For 10 crystals that contain copper, the volume per atom and minimum direct gap given here were calculated with PBEsol, using SIESTA 5.4.2.

| crystal | volume per atom (Å³) | minimum direct gap (eV) |
|---|---|---|
| NbCu3S4 (P-43m) | 20.25 | 2.140 |
| ScAlCu2O4 (C2/m) | 11.28 | 2.069 |
| GaCuPCl (R3m) | 20.22 | 1.634 |
| ScCuS2 (P3m1) | 17.67 | 1.539 |
| CaCu2S2 (P-3m1) | 16.70 | 1.470 |
| CsCuO (Cmcm) | 24.88 | 1.205 |
| Cu2BrCl (R-3m) | 17.17 | 0.585 |
| Mn2CuSbSe4 (Cm) | 23.79 | 0.515 |
| GaInCu2O4 (Imm2) | 12.45 | 0.510 |
| CuInS2 (I-42d) | 21.18 | 0.158 |

With 24.88 Å³, CsCuO shows the largest volume per atom of the set, while ScAlCu2O4, with 11.28 Å³, shows the smallest. No consistent relation between the volume per atom and the minimum direct gap can be seen in these data.